For 11 films with (100) faces that contain calcium I computed the work function, surface energy, mean nearest-neighbour distance and density of states near the Fermi level using PBEsol as implemented in Quantum ESPRESSO. The values are collected below.

| crystal | crystal structure | film | work function (eV) | surface energy (J/m²) | mean nearest-neighbour distance (Å) | DOS within 0.2 eV of the Fermi level (states/eV per atom) |
|---|---|---|---|---|---|---|
| Ca2CuCl2O2(100) | I4/mmm | 5.7 Å | 4.7 | 0.9 | 2.28 | 0.3 |
| CaLi2(100) | I4/mmm | 17.1 Å | 2.9 | 0.5 | 3.15 | 0.8 |
| CaPd2Ge2(100) | I4/mmm | 6.4 Å | 4.0 | 1.1 | 2.57 | 0.5 |
| CaMnSn(100) | P4/nmm | 6.7 Å | 3.4 | 1.0 | 2.80 | 0.8 |
| CaCoAgAs2(100) | I-4m2 | 4.1 Å | 4.6 | 0.7 | 2.43 | 0.6 |
| Ca3Hg2(100) | P4/mbm | 8.4 Å | 3.1 | 0.7 | 3.09 | 0.7 |
| Ba2Ca5(100) | C2/m | 19.7 Å | 2.6 | 0.5 | 3.83 | 1.5 |
| CaPd2As2(100) | I4/mmm | 8.6 Å | 4.2 | 0.9 | 2.57 | 0.4 |
| CaCoNiP2(100) | I-4m2 | 3.8 Å | 3.9 | 1.4 | 2.26 | 0.7 |
| Ca3Au(100) | Pnma | 7.8 Å | 2.6 | 0.6 | 3.06 | 0.8 |
| CaMnSi(100) | P4/nmm | 9.7 Å | 3.4 | 1.4 | 2.51 | 0.7 |

Crystals with a higher surface energy mostly have a smaller mean nearest-neighbour distance, though not without exceptions. An exception I find is CaMnSn(100), whose surface energy (1.0 J/m²) is higher than that of CaCoAgAs2(100) (0.7 J/m²) while its mean nearest-neighbour distance (2.80 Å) is larger than that of CaCoAgAs2(100) (2.43 Å).